Calculated values of maximum atomic spin moment, density of states near the Fermi level and degree of spin polarisation near the Fermi level are given for 7 crystals of two elements. All calculations were carried out in VASP 6.6.1 at the r2SCAN level. The geometries are those obtained from an earlier relaxation with PBEsol.

| crystal | max. spin moment of an atom (μB) | DOS within 0.2 eV of the Fermi level (states/eV per atom) | degree of spin polarisation (%) |
|---|---|---|---|
| CoNi2 (CdI2 type) | 1.9 | 1.00 | 73.0 |
| CoCu3 (Pmmm) | 1.9 | 0.49 | 43.7 |
| FeNi3 (I4/mmm) | 3.1 | 0.86 | 68.1 |
| EuS (rock salt) | 6.5 | 1.31 | 92.4 |
| AgRu (Cmmm) | 1.3 | 0.68 | 4.0 |
| VPt3 (I4/mmm) | 1.2 | 0.75 | 42.0 |
| InNi3 (P6_3/mmc) | 0.3 | 0.85 | 62.4 |

The maximum atomic spin moment and the degree of spin polarisation near the Fermi level largely increase together: the higher the degree of spin polarisation near the Fermi level, the larger the maximum atomic spin moment in most cases. Against this tendency, the maximum atomic spin moment of InNi3 (0.3 μB) is smaller than that of AgRu (1.3 μB), even though the degree of spin polarisation near the Fermi level of InNi3 (62.4 %) is higher than that of AgRu (4.0 %). At the upper end of the range of maximum atomic spin moment lies EuS with 6.5 μB. At the lower end lies InNi3 with 0.3 μB.